Calculated volume per atom and band gap for crystals of space group I4mm that contain oxygen

Below are the volume per atom and band gap of 12 crystals of space group I4mm that contain oxygen, all calculated with PBEsol using GPAW 26.7.0. The calculations here do not establish that each crystal can be made. A few of them exist only on paper.

```
crystal,volume per atom (Å³),band gap (eV)
NaLaTiO4,12.8,2.21
HfTiPb2O6,13.2,2.19
WSnO5,18.5,2.17
SrTi2PbO6,12.1,1.91
BaBiBrO2,22.1,1.77
ZrMoO5,19.1,0.81
Sr4Cu4Se2SOF4,16.3,0.76
SrCuSnO4,12.5,0.00
TiNbSn2O6,12.9,0.00
CaMgCrO4,10.9,0.00
CaCO,13.2,0.00
WMoO5,17.5,0.00
```

There is no clear trend linking the volume per atom to the band gap in these results. The volume per atom hardly differs between NaLaTiO4 (12.8 Å³) and TiNbSn2O6 (12.9 Å³), while the band gap does: 2.21 eV against 0.00 eV. Of the crystals in the table, BaBiBrO2 has the largest volume per atom, at 22.1 Å³, and CaMgCrO4 has the smallest volume per atom, at 10.9 Å³.